# Calculated Young's modulus, Poisson's ratio, bulk modulus and mean nearest-neighbour distance of crystals of space group Pm-3m

MACE calculations with MACE-MPA-0 supplied the Young's modulus, Poisson's ratio, bulk modulus and mean nearest-neighbour distance of the 12 crystals of space group Pm-3m tabulated below.

```
crystal	Young's modulus (GPa)	Poisson's ratio	bulk modulus (GPa)	mean nearest-neighbour distance (Å)
Ti3VCo8Sn4	121.6	0.381	170.07	2.6117
MnCd3O4	124.3	0.343	132.28	2.3607
ZnCd3O4	126.9	0.339	131.11	2.3424
Al3InSe4	58.9	0.314	52.77	2.8025
PrB6	232.2	0.304	197.94	1.8689
CeB6	217.9	0.304	185.50	1.8332
Ga3InAs4	83.8	0.298	69.25	2.7266
Sc4C3N	198.3	0.286	154.50	2.3266
Ti3InN4	323.6	0.285	250.49	2.1928
Na4ClF3	47.8	0.275	35.47	2.5482
Ti3InC	190.1	0.241	122.48	2.2889
Yb3SnO	129.6	0.185	68.52	2.5937
```

The Young's modulus ranges from 47.8 GPa for Na4ClF3 to 323.6 GPa for Ti3InN4. A higher Young's modulus goes, on the whole, with a smaller mean nearest-neighbour distance. Against the trend, Ti3VCo8Sn4 combines a higher Young's modulus than Na4ClF3 (121.6 GPa versus 47.8 GPa) with a larger mean nearest-neighbour distance (2.6117 Å versus 2.5482 Å). Likewise, Ti3InN4 has a higher Young's modulus than CeB6 (323.6 GPa compared with 217.9 GPa), while its mean nearest-neighbour distance is larger, at 2.1928 Å against 1.8332 Å. Averaged over the 3 crystals that contain titanium, the Young's modulus is 211.8 GPa, against 135.5 GPa for the rest.